For 12 sheets that contain sulfur, the ionisation energy, band gap and electron affinity given here were computed with PBEsol, using GPAW.

| crystal | ionisation energy (eV) | band gap (eV) | electron affinity (eV) |
|---|---|---|---|
| Zr2Sn2SeS7 | 6.5 | 0.2 | 6.2 |
| Sn3Se2S2O2 | 6.3 | 1.6 | 4.7 |
| Hf4SeS7 | 6.2 | 0.9 | 5.2 |
| In12TeSe10S | 6.0 | 1.7 | 4.3 |
| Bi2Se2S | 5.9 | 0.8 | 5.1 |
| HfS3 | 5.9 | 0.9 | 4.9 |
| CrPS4 | 5.6 | 0.6 | 5.0 |
| Sc2TeSeS | 5.6 | 0.9 | 4.7 |
| MnGeP2S6 | 5.4 | 0.7 | 4.6 |
| W3Se4S2 | 5.3 | 1.7 | 3.6 |
| W3Te2S4 | 5.1 | 1.5 | 3.6 |
| Ge4SeS3 | 4.5 | 1.1 | 3.4 |

As a rule, though with exceptions, a crystal whose electron affinity is larger has a smaller band gap. Not every pair follows it, however. For Hf4SeS7 the electron affinity is 5.2 eV and for MnGeP2S6 it is 4.6 eV, so Hf4SeS7 has the larger electron affinity, but its band gap of 0.9 eV is larger than the 0.7 eV found for MnGeP2S6. Averaged over the 3 crystals that contain tellurium, the band gap is 1.4 eV, against 0.9 eV for the rest.